Here we turn to 12 crystals with the cubic Laves structure, whose lattice parameter a and minimum optical phonon frequency were calculated with PET-OMat-S. All calculations were made in UPET 0.3.1, and the table below sets out the results.

| crystal | a (Å) | min. optical phonon at Γ (cm⁻¹) |
|---|---|---|
| SrRh2 | 7.76 | 66.5 |
| LuNi2 | 7.05 | 108.4 |
| ZrW2 | 7.66 | 134.5 |
| YNi2 | 7.16 | 122.5 |
| HfHg2 | 8.06 | -59.9 |
| BaAl2 | 8.54 | 98.8 |
| ZrNi2 | 6.95 | 91.7 |
| SrAl2 | 8.28 | 128.3 |
| Li2Pb | 8.00 | 53.4 |
| YCo2 | 7.15 | 114.3 |
| NaCu2 | 7.22 | 118.5 |
| MgCu2 | 7.01 | 100.8 |

If one sorts the table by lattice parameter a, the minimum optical phonon frequency shows no clear pattern along the list. Among the 3 crystals that contain nickel, the mean lattice parameter a is 7.05 Å. The remaining crystals have a mean of 7.74 Å.

By convention, imaginary phonon frequencies are listed in the table as negative numbers. A structure with such a frequency is not stable in this form.